For 9 crystals of space group P-4m2 that contain tin we tabulate the minimum direct gaps. These are computed results, obtained with HSE06 using VASP 6.6.1. Before these calculations, the structures were relaxed using PBEsol, which is not the method used for the values here. The mean atomic mass in the table is not a calculated result. It follows directly from the chemical formula.

| crystal | mean atomic mass (u) | minimum direct gap (eV) |
|---|---|---|
| CsLiSnN2 | 57 | 1.9 |
| HfSnN2F2 | 61 | 3.0 |
| Si11Sn | 36 | 0.9 |
| Hf3SnO8 | 65 | 4.2 |
| LiAgSnN2 | 52 | 0.3 |
| SiGe2Sn | 73 | 0.7 |
| SiSnC2 | 43 | 2.8 |
| HfSnO4 | 60 | 3.6 |
| Si2GeSn | 62 | 0.9 |

For the minimum direct gap, the extremes are Hf3SnO8 (4.2 eV) and LiAgSnN2 (0.3 eV), the former being the largest and the latter the smallest. In this table there is no clear relation between the mean atomic mass and the minimum direct gap. The mean minimum direct gap is 3.6 eV among the 3 crystals that contain hafnium and 1.2 eV among those that do not. Although HfSnN2F2 and Si2GeSn are almost matched in mean atomic mass (61 u versus 62 u), they are well apart in minimum direct gap (3.0 eV versus 0.9 eV).